**Computed values for crystals of space group Pmmm: volume per atom and lattice parameter b**

The table summarizes PW91 results from Quantum ESPRESSO 7.5 for the volume per atom and lattice parameter b of 9 crystals of space group Pmmm.

| crystal | volume per atom (Å³) | b (Å) |
|---|---|---|
| Ta3Al5 | 16.42 | 4.08 |
| TiNbSi2 | 15.36 | 3.77 |
| TiTaSi2 | 15.33 | 3.77 |
| Ti3TaSi4 | 15.03 | 4.42 |
| CuPt3 | 14.83 | 3.91 |
| Ti3WSi4 | 14.72 | 4.45 |
| TiMoSi2 | 14.50 | 3.95 |
| Ti3VSi4 | 14.27 | 4.27 |
| TiVSi2 | 13.84 | 3.77 |

No obvious connection between the lattice parameter b and the volume per atom emerges from these values. The volume per atom spans from 13.84 Å³ for TiVSi2 up to 16.42 Å³ for Ta3Al5. Of the crystals in the table, 3 contain tantalum. Their mean volume per atom is 15.59 Å³, against 14.59 Å³ for the others. For the series TiVSi2 13.84 Å³, TiNbSi2 15.36 Å³, TiTaSi2 15.33 Å³, where only one element changes down a group, the volume per atom does not move consistently in either direction.